The table lists the band gaps of 10 crystals of space group I-42d that contain oxygen, calculated with HSE06@PBE in GPAW 26.7.0. All crystal structures had previously been relaxed using PBE. The mean atomic mass column is derived from the formula, not from the calculations.

```json
[
  {"crystal": "LiBO2", "band gap (eV)": 9.151, "mean atomic mass (u)": 12.4},
  {"crystal": "SiO2", "band gap (eV)": 7.540, "mean atomic mass (u)": 20.0},
  {"crystal": "Mg2SiO4", "band gap (eV)": 5.944, "mean atomic mass (u)": 20.1},
  {"crystal": "RbPH2O4", "band gap (eV)": 7.077, "mean atomic mass (u)": 22.8},
  {"crystal": "ZnBeO2", "band gap (eV)": 4.438, "mean atomic mass (u)": 26.6},
  {"crystal": "MgZnO2", "band gap (eV)": 3.655, "mean atomic mass (u)": 30.4},
  {"crystal": "Zn2SiO4", "band gap (eV)": 4.455, "mean atomic mass (u)": 31.8},
  {"crystal": "AgBO2", "band gap (eV)": 2.756, "mean atomic mass (u)": 37.7},
  {"crystal": "Cd2SiO4", "band gap (eV)": 3.062, "mean atomic mass (u)": 45.3},
  {"crystal": "SnO2", "band gap (eV)": 3.786, "mean atomic mass (u)": 50.2}
]
```

The values of band gap span from 9.151 eV for LiBO2 down to 2.756 eV for AgBO2. Crystals with a higher mean atomic mass tend to have a smaller band gap. Compared with AgBO2, SnO2 goes against the tendency. Its mean atomic mass is higher (50.2 u against 37.7 u), but its band gap is larger (3.786 eV against 2.756 eV).